**Calculated density and band gap for crystals that contain magnesium**

Calculated values of the density and band gap for 13 crystals that contain magnesium are collected in the table. The calculations used PBEsol in VASP. The mean atomic mass is not a result of the calculations. It follows directly from the formula.

```
crystal	structure	density (g/cm³)	mean atomic mass (u)	band gap (eV)
MgHgTe2	R-3m	7.42	120.02	0.0
MgHg5Se3S3	P3m1	7.05	113.36	0.0
MgNb3	Fm-3m	7.04	75.76	0.0
MgZn13	Fm-3c	6.73	62.45	0.0
Mg2Co3Ni3C2	P4mm	6.71	42.55	0.0
MgHgSi2S6	R3	4.25	47.34	1.4
Mg3GaC	Pm-3m	3.07	30.93	0.0
Mg2AlTlCl8	Cmmm	3.03	46.96	3.3
Mg2AlAgS4	I-4	3.00	38.96	2.3
Ca6MgTl	R-3m	2.94	58.64	0.0
Mg3Se2S	Imm2	2.92	43.82	2.6
CaMgSi	Pnma	2.29	30.82	0.0
Mg2C3	Pnnm	2.25	16.93	1.6
```

In most cases, a crystal with a higher mean atomic mass also has a higher density. Against this tendency, Ca6MgTl has a higher mean atomic mass than Mg2Co3Ni3C2 (58.64 u against 42.55 u) and still a lower density (2.94 g/cm³ against 6.71 g/cm³). The volume per atom of Ca6MgTl is 33.093 Å³, compared with 10.524 Å³ for Mg2Co3Ni3C2. That is why Ca6MgTl ends up less dense even with its heavier atoms, because density is mean atomic mass divided by volume per atom. Grouping the crystals helps here: the 3 that contain mercury have a mean density of 6.24 g/cm³, the rest a mean of 4.00 g/cm³. Looking at the density column, the highest value belongs to MgHgTe2 (7.42 g/cm³) and the lowest to Mg2C3 (2.25 g/cm³). Band gaps calculated with PBEsol are usually smaller than measured ones.